## The band gaps of crystals that contain molybdenum from calculation

Calculations with LDA in Elk gave the band gaps for 14 crystals that contain molybdenum, which are tabulated below. Structural relaxation had been performed beforehand with PBE+D3(BJ). Values of the mean atomic mass were taken from the formula of each crystal rather than from the calculations.

```
crystal      structure  band gap (eV)  mean atomic mass (u)
ReMoTe2S2        P-6m2           0.00                 100.2
WMoTe4           P-6m2           0.62                 131.7
MoS2          P6_3/mmc           0.69                  53.4
Mo2Se3S          P-3m1           0.34                  76.8
WMoSe4           P-6m2           0.74                  99.3
MoSe2         P6_3/mmc           0.68                  84.6
Ta2WMoS8          P3m1           0.00                  74.8
Mo2PS2            R-3m           0.00                  57.4
MoS2               R3m           0.69                  53.4
TiMoTe4         P2_1/m           0.00                 109.0
Mo2TeSe3         P-6m2           0.26                  92.7
WMoTe2S2          P3m1           0.37                  99.9
TaMoTe2S2         P3m1           0.00                  99.4
Mo4Te2Se3S3       P3m1           0.21                  81.0
```

The values gave no indication of a clear link between the mean atomic mass and the band gap. The band gap of WMoSe4 (0.74 eV) and that of WMoTe2S2 (0.37 eV) differed clearly, although their mean atomic mass was nearly the same, at 99.3 u and 99.9 u.

As is common for LDA, the calculated band gaps were expected to fall below measured values.